### Crystals of space group I-42m and their band gap, mean nearest-neighbour distance and effective electron mass

The following table gives band gap, mean nearest-neighbour distance and effective electron mass for 14 crystals of space group I-42m. Each value is a calculated one. The method is r2SCAN, and the program is VASP.

| crystal | band gap (eV) | mean nearest-neighbour distance (Å) | electron mass (mₑ) |
|---|---|---|---|
| Al4SbAsP2 | 1.23 | 2.44 | 0.278 |
| CdAg2SiTe4 | 0.63 | 2.64 | 0.087 |
| K3TaO8 | 3.80 | 1.85 | 1.546 |
| HfCdCu2S4 | 1.46 | 2.36 | 0.691 |
| Zr2InAgO6 | 1.56 | 2.16 | 0.331 |
| Zr2HfTiO8 | 3.85 | 1.98 | 2.945 |
| InAgSi2O6 | 0.71 | 1.91 | 0.392 |
| VAg3O4 | 0.82 | 1.95 | 0.671 |
| BaSrHf2O6 | 4.45 | 2.21 | 0.601 |
| MgAg2SnSe4 | 0.44 | 2.59 | 0.096 |
| Ga3InAs4 | 0.61 | 2.48 | 0.037 |
| Mn2GaAgSe4 | 0.86 | 2.48 | 0.102 |
| Be3HgO4 | 2.04 | 1.76 | 0.325 |
| Hf2InAgO6 | 1.46 | 2.14 | 0.316 |

There is an inverse trend between the mean nearest-neighbour distance and the effective electron mass. Crystals with a larger mean nearest-neighbour distance mostly show a smaller effective electron mass. An exception is HfCdCu2S4. Its mean nearest-neighbour distance of 2.36 Å is larger than the 1.76 Å of Be3HgO4. Its effective electron mass of 0.691 mₑ is larger than the 0.325 mₑ of Be3HgO4.

The smallest mean nearest-neighbour distance belongs to Be3HgO4 (1.76 Å). The largest belongs to CdAg2SiTe4 (2.64 Å). Compare Zr2HfTiO8 and VAg3O4. Their mean nearest-neighbour distance is almost equal, at 1.98 Å and 1.95 Å. Their effective electron mass differs, at 2.945 mₑ and 0.671 mₑ.